## Electron affinity and band gap for a set of films that contain gallium

The calculations used PBE in the unnamed code and cover 14 films that contain gallium. For each, the table gives the electron affinity and band gap.

| crystal | crystal structure | film | electron affinity (eV) | band gap (eV) |
|---|---|---|---|---|
| GaInAsN(11-20) | R3m | 7.6 Å | 4.525 | 0.506 |
| LiGaTe2(11-20) | R3m | 15.4 Å | 4.668 | 0.437 |
| GaAlP2(11-20) | R3m | 11.7 Å | 4.305 | 1.233 |
| AlGa2AsP2(11-20) | P3m1 | 3.9 Å | 3.692 | 1.923 |
| Ga3Sb2P(010) | Imm2 | 12.7 Å | 4.266 | 0.241 |
| Al3Ga3Sb2As4(010) | Cm | 12.5 Å | 4.048 | 0.653 |
| GaCuO2(10-10) | P6_3/mmc | 7.9 Å | 4.509 | 0.515 |
| Al2Ga2InAs2P3(010) | Cm | 4.0 Å | 3.666 | 1.901 |
| Al2Ga2InSb5(11-20) | R3m | 6.7 Å | 4.559 | 0.169 |
| GaAs(10-10) | wurtzite | 7.0 Å | 3.872 | 1.100 |
| AlGaInBSb4(010) | Cm | 4.3 Å | 3.941 | 1.112 |
| Al5GaAs6(10-10) | P31m | 12.1 Å | 3.980 | 1.340 |
| Al2Ga2AsP3(010) | Cm | 7.9 Å | 4.175 | 1.298 |
| AlGa2SbP2(010) | – | 12 Å, Sb at the surface | 4.057 | 0.207 |

In most cases, the crystals with the larger electron affinity have the smaller band gap. GaCuO2(10-10) and AlGa2SbP2(010) run against this tendency. GaCuO2(10-10) has the larger electron affinity of the two (4.509 eV against 4.057 eV), yet its band gap is larger (0.515 eV against 0.207 eV).

Across the table, the electron affinity spans from 3.666 eV for Al2Ga2InAs2P3(010) up to 4.668 eV for LiGaTe2(11-20). The 7 crystals that contain arsenic have a mean electron affinity of 3.994 eV, compared with 4.329 eV for the others. The electron affinity is almost equal for GaAlP2(11-20) (4.305 eV) and Ga3Sb2P(010) (4.266 eV), whereas the band gap is 1.233 eV and 0.241 eV, respectively.